# How crystals of three elements compare: transverse speed of sound, elastic constant C12, elastic constant C33 and minimum direct gap

This table covers 11 crystals of three elements. Its columns show the transverse speed of sound, elastic constant C12, elastic constant C33 and minimum direct gap. Each value is the result of a calculation with PBEsol, done in GPAW.

```
crystal   structure  transverse speed of sound (km/s)  C12 (GPa)  C33 (GPa)  minimum direct gap (eV)
PbClF        P4/nmm                              1.70       47.3      71.32                     3.31
BSbO4           I-4                              2.30       −3.6      52.87                     3.14
Zn2SeS        P-4m2                              2.55       34.5      97.64                     1.57
HgAl2Se4        I-4                              1.94       23.9      53.36                     1.50
NaSnN        P6_3mc                              2.63       38.0      89.02                     1.37
Mg2SnS3       P-3m1                              3.28       43.1     127.20                     1.33
CdZnS2          R3m                              2.28       49.4     124.15                     1.26
InTlI2       P4/mmm                              1.18       16.0      39.36                     1.23
AlGa2As3      I-4m2                              2.95       28.1     108.59                     0.81
AlTlSe2      I4/mcm                              1.63       20.4      97.20                     0.30
Ga4InAs5        I-4                              2.67       41.9     103.07                     0.20
```

- At the top for transverse speed of sound stands Mg2SnS3, with 3.28 km/s. At the bottom stands InTlI2, with 1.18 km/s.
- Crystals with a higher elastic constant C33 mostly have a higher transverse speed of sound as well. The rule is not strict, though.
- The tendency does not hold for AlTlSe2 and BSbO4. With 97.20 GPa against 52.87 GPa, AlTlSe2 has the higher elastic constant C33, but with 1.63 km/s against 2.30 km/s, its transverse speed of sound is lower.
- Zn2SeS and AlTlSe2 have nearly the same elastic constant C33, 97.64 GPa and 97.20 GPa. Their transverse speed of sound differs clearly, though: 2.55 km/s against 1.63 km/s.
- The 3 crystals that contain sulfur have a mean transverse speed of sound of 2.70 km/s. The others average 2.12 km/s.